**Computed band gap, volume per atom and maximum zone-centre phonon frequency without LO shift of crystals of space group R3m that contain bromine**

We calculated band gap, volume per atom and maximum zone-centre phonon frequency without LO shift for 7 crystals of space group R3m that contain bromine. The method was PBEsol, and the program was VASP.

```
crystal,band gap (eV),volume per atom (Å³),"max. phonon at Γ, no LO shift (cm⁻¹)"
RbBrO3,3.702,17.6,771.9
LiBrO3,3.563,15.8,799.0
NaBrO3,3.296,15.5,772.1
Ag2IBr,0.888,31.2,138.1
CdHgAsBr,0.000,30.8,196.1
In2Ni3PBr,0.000,16.3,429.9
Au2IBr,0.000,30.4,153.5
```

As a tendency, a larger volume per atom goes with a lower maximum zone-centre phonon frequency without LO shift. One exception involves RbBrO3 and In2Ni3PBr. Of the two, RbBrO3 has the larger volume per atom, 17.6 Å³ to 16.3 Å³. Its maximum zone-centre phonon frequency without LO shift, at 771.9 cm⁻¹, is higher than the 429.9 cm⁻¹ of In2Ni3PBr. Ag2IBr has the largest volume per atom in the table, at 31.2 Å³. NaBrO3 has the smallest, at 15.5 Å³. The 3 crystals that contain oxygen have a mean volume per atom of 16.3 Å³. The others average 27.2 Å³.